**Table of density, longitudinal speed of sound and Debye temperature for crystals that contain cobalt**

This table lists the density, longitudinal speed of sound and Debye temperature of 9 crystals that contain cobalt, calculated with PBEsol in VASP 6.6.1.

```
crystal            density (g/cm³)  longitudinal speed of sound (km/s)  elastic Debye temperature (K)
CoCu2Ag (P-6m2)               9.66                               4.881                          338.7
CoGe2 (fluorite)              7.78                               5.014                          316.1
CoCu (NiAs type)              9.35                               5.632                          426.5
TiCo2Sn (Heusler)             8.73                               5.827                          431.6
Al2CoNi (P4/mmm)              6.18                               6.650                          497.8
TiNbCo6 (P-6m2)               9.12                               6.714                          539.9
Al4CoRu3 (Im-3m)              7.63                               6.896                          545.6
AlCo (P2_13)                  6.08                               7.036                          567.1
Al4Co3Ru (Im-3m)              6.78                               7.452                          639.4
```

The highest density in the table belongs to CoCu2Ag, at 9.66 g/cm³, and the lowest density belongs to AlCo, at 6.08 g/cm³. Crystals with a higher longitudinal speed of sound tend to have a lower density. TiNbCo6 doesn't follow this tendency: its longitudinal speed of sound is higher than that of CoGe2 (6.714 km/s against 5.014 km/s), yet its density is higher (9.12 g/cm³ against 7.78 g/cm³). Although the longitudinal speed of sound of Al2CoNi (6.650 km/s) is close to that of TiNbCo6 (6.714 km/s), the density is quite different: 6.18 g/cm³ for Al2CoNi and 9.12 g/cm³ for TiNbCo6. The 4 crystals that contain aluminium have a mean density of 6.67 g/cm³, the others one of 8.93 g/cm³.